### Computed bulk modulus, shear modulus and volume per atom: crystals of two elements

Listed below are 13 crystals of two elements together with their bulk modulus, shear modulus and volume per atom. All values were calculated with GFN1-xTB using tblite.

| crystal | structure | bulk modulus (GPa) | shear modulus (GPa) | volume per atom (Å³) |
|---|---|---|---|---|
| Ge4C | C2/m | 87 | 36.7 | 19.3 |
| BeSe | wurtzite | 89 | 69.4 | 17.0 |
| BeSe | NiAs type | 100 | 42.2 | 15.1 |
| GeC | zinc blende | 159 | 108.5 | 12.4 |
| BeTe | zinc blende | 88 | 59.3 | 21.4 |
| Si2Sn | P3m1 | 67 | 30.3 | 25.2 |
| Si3Sn | C2/m | 84 | 36.2 | 23.9 |
| Ge7Sn | Pmn2_1 | 68 | 28.3 | 25.2 |
| Ga2O3 | C2/m | 119 | 29.4 | 11.2 |
| Si5Sn | P31m | 80 | 37.5 | 23.3 |
| Ti2C | Fd-3m | 208 | 80.1 | 12.7 |
| Si3Sn5 | R3m | 62 | 19.7 | 29.0 |
| TiS2 | Pa-3 | 96 | 64.5 | 16.5 |

The shear modulus of GeC, 108.5 GPa, is the highest value in the table. At the other end, 19.7 GPa is obtained for Si3Sn5. When the crystals are compared by shear modulus, those with the higher values are mostly found to have a higher bulk modulus too. BeTe and Ga2O3 go against this. Although the shear modulus of BeTe (59.3 GPa) is higher than that of Ga2O3 (29.4 GPa), a lower bulk modulus is obtained for BeTe: 88 GPa against 119 GPa. Among the listed crystals, 3 contain carbon. Their mean shear modulus is 75.1 GPa, against 41.7 GPa for the others.